### Crystals of four elements: mean nearest-neighbour distance and maximum zone-centre phonon frequency without LO shift

The table lists the mean nearest-neighbour distance and maximum zone-centre phonon frequency without LO shift of 11 crystals of four elements, calculated with SevenNet-0 in SevenNet.

| crystal | mean nearest-neighbour distance (Å) | max. phonon at Γ, no LO shift (cm⁻¹) |
|---|---|---|
| Li2HfWO6 (R3) | 1.9776 | 837.84 |
| Ba2WPbO6 (I4/m) | 2.1798 | 757.20 |
| NaLaZr2O6 (Amm2) | 2.1476 | 743.45 |
| RuGePb2O6 (I4/m) | 2.0805 | 683.44 |
| LiGaSn2O6 (R3) | 2.0265 | 620.02 |
| NbCrWN3 (Imm2) | 2.0745 | 611.93 |
| LuMnAg2O4 (C2/m) | 2.0598 | 564.70 |
| SrZrS2F2 (P4mm) | 2.5110 | 407.71 |
| Ti3Co3Si2Ge (P-6) | 2.4254 | 389.03 |
| Fe2CoNi3Pd2 (C2/m) | 2.5395 | 258.75 |
| Fe3Co4Pd4Pt (Pmm2) | 2.6099 | 209.92 |

The maximum zone-centre phonon frequency without LO shift mostly runs against the mean nearest-neighbour distance. A crystal whose mean nearest-neighbour distance is larger usually has a lower maximum zone-centre phonon frequency without LO shift. An exception appears with Ba2WPbO6, whose mean nearest-neighbour distance of 2.1798 Å exceeds that of LuMnAg2O4 (2.0598 Å). Its maximum zone-centre phonon frequency without LO shift, 757.20 cm⁻¹, is nevertheless higher than that of LuMnAg2O4, 564.70 cm⁻¹.

NaLaZr2O6 and LiGaSn2O6 also go against the trend: NaLaZr2O6 has the larger mean nearest-neighbour distance (2.1476 Å against 2.0265 Å), yet its maximum zone-centre phonon frequency without LO shift is higher than that of LiGaSn2O6 (743.45 cm⁻¹ against 620.02 cm⁻¹). At the two ends of the mean nearest-neighbour distance range are Fe3Co4Pd4Pt, with 2.6099 Å, and Li2HfWO6, with 1.9776 Å.

Not every crystal listed here is known to be possible to make, and some exist only as calculations.